# Computed band gap, density and volume per atom of selected crystals of space group C2 that contain carbon

The table below lists the band gap, density and volume per atom of 13 crystals of space group C2 that contain carbon, calculated with r2SCAN in the unnamed code. Some of the crystals here exist only on paper, and calculations of this kind cannot show whether all of them can be made.

```
crystal	band gap (eV)	density (g/cm³)	volume per atom (Å³)
Si4Ge3CO16	5.3	3.121	13.26
Ti6WMoC2N2	0.0	6.709	12.77
Zr2Hf4C5N	0.0	10.713	12.54
Ti3MoSi2C6	0.0	4.190	12.15
Li4ZrCO6	5.0	2.880	10.91
Li4HfCO6	5.0	4.042	10.76
NbW2CN2	0.0	13.238	10.47
Si2CO6	7.1	2.955	10.25
HfTi4RuC2N4	0.0	7.524	10.14
Li4TiCO6	4.7	2.560	9.92
Si5C7	0.3	3.179	9.77
TiC3O8	3.0	3.312	8.85
GeC3O8	5.2	3.711	8.82
```

The volume per atom does not follow the density in any clear way here. To obtain the density, divide the mean atomic mass (in u) by the volume per atom (in Å³) and multiply by 1.6605. The result is in g/cm³. A similar density does not mean a similar volume per atom here: Si4Ge3CO16 and Si5C7 have densities of 3.121 g/cm³ and 3.179 g/cm³, but volumes per atom of 13.26 Å³ and 9.77 Å³.